The transverse speed of sound and Young's modulus of 15 crystals of space group P-43m follow, all computed in UPET with PET-OMAD-S.

| crystal | transverse speed of sound (km/s) | Young's modulus (GPa) |
|---|---|---|
| Hg3PbSe4 | 0.836 | 15 |
| In7CuAu4 | 0.981 | 28 |
| Cd3HgTe4 | 1.403 | 34 |
| Cu4ICl3 | 1.542 | 33 |
| SiSn7 | 1.798 | 46 |
| In4Sb3As | 1.909 | 54 |
| AlIn3Sb4 | 2.012 | 56 |
| Ga3InSb4 | 2.104 | 64 |
| Mg3BeSe4 | 2.415 | 54 |
| Y3ScNi4Bi4 | 2.425 | 132 |
| MgBe3Se4 | 2.951 | 89 |
| GaIn3N4 | 2.979 | 158 |
| AlGa3P4 | 3.463 | 112 |
| Al3GaP4 | 3.930 | 110 |
| B4SbP3 | 5.117 | 259 |

The Young's modulus is highest for B4SbP3, at 259 GPa, and lowest for Hg3PbSe4, at 15 GPa. As a rule, where the Young's modulus is higher, the transverse speed of sound is higher too. Compare Y3ScNi4Bi4 with Al3GaP4: the Young's modulus of Y3ScNi4Bi4 is higher at 132 GPa (against 110 GPa), but its transverse speed of sound of 2.425 km/s is lower than the 3.930 km/s of Al3GaP4. Averaged over the 3 crystals that contain phosphorus, the Young's modulus is 160 GPa. The others average 64 GPa.